## Values of effective electron mass, effective hole mass and minimum direct gap for crystals that contain oxygen

We calculated effective electron mass, effective hole mass and minimum direct gap for 10 crystals that contain oxygen. The method was LDA and the program was CP2K. The results are collected in the table below. The crystal structures were relaxed beforehand with PBEsol, a different method from the one used for these values. Unlike the other columns, the mean atomic mass was not computed. It is simply read off from the formula.

| crystal | electron mass (mₑ) | hole mass (mₑ) | mean atomic mass (u) | minimum direct gap (eV) |
|---|---|---|---|---|
| Al2O3 (R-3c) | 0.386 | 1.251 | 20.39 | 6.00 |
| LaP3O8 (Cm) | 1.465 | 1.700 | 29.99 | 4.56 |
| LaYSc2O6 (P4/mmm) | 0.483 | 0.701 | 41.37 | 2.44 |
| LaYSc2O6 (Cm) | 1.356 | 1.770 | 41.37 | 3.35 |
| MgCdGeSnO6 (R3) | 0.234 | 2.231 | 42.40 | 1.95 |
| KYSn2O6 (I-42m) | 0.302 | 1.098 | 46.14 | 1.42 |
| RbYSn2O6 (I-42m) | 0.291 | 1.086 | 50.78 | 1.19 |
| Cs3As5O9 (P31m) | 0.594 | 1.723 | 53.96 | 2.99 |
| Ga2InBiO6 (R3) | 0.430 | 1.711 | 55.92 | 2.43 |
| YScBi2O6 (R3) | 0.959 | 0.690 | 64.78 | 2.58 |

For most crystals here, the minimum direct gap and the effective electron mass change in the same direction. A larger minimum direct gap usually comes with a larger effective electron mass. Al2O3 and YScBi2O6 go against this tendency. Al2O3 has the larger minimum direct gap of the two (6.00 eV and 2.58 eV), but its effective electron mass of 0.386 mₑ is smaller than that of YScBi2O6, which is 0.959 mₑ.